Calculations with PBEsol in SIESTA provided the density of states near the Fermi level and work function of 9 films that contain hafnium, which are summarized in the table below. The crystal structures used here had been relaxed beforehand with PBE.

| crystal | crystal structure | film | DOS within 0.2 eV of the Fermi level (states/eV per atom) | work function (eV) |
|---|---|---|---|---|
| HfTiN2(11-20) | P-6m2 | 4.6 Å | 0.65 | 3.212 |
| HfTiCN(11-20) | R3m | 9.5 Å | 0.40 | 3.097 |
| ZrHf2CN2(001) | I4/mmm | 20.8 Å | 0.24 | 2.456 |
| Hf6C5(110) | C2/m | 14.1 Å | 0.36 | 2.381 |
| HfN(001) | rock salt | 4.5 Å | 0.45 | 2.206 |
| Hf2CuPt(110) | – | 9 Å, Cu at the surface | 0.94 | 3.707 |
| HfTaNb2N4(11-20) | P3m1 | 4.5 Å | 0.72 | 3.605 |
| Hf3CN2(010) | Immm | 4.6 Å | 0.34 | 2.131 |
| Hf4CdPd(100) | C2/m | 11.8 Å | 1.36 | 3.426 |

The work function and the density of states near the Fermi level tend to rise together: a larger work function usually comes with a higher density of states near the Fermi level. Against this trend, ZrHf2CN2(001) has a larger work function than HfN(001) (2.456 eV versus 2.206 eV), and still the density of states near the Fermi level of ZrHf2CN2(001) is lower: 0.24 states/eV per atom against 0.45 states/eV per atom.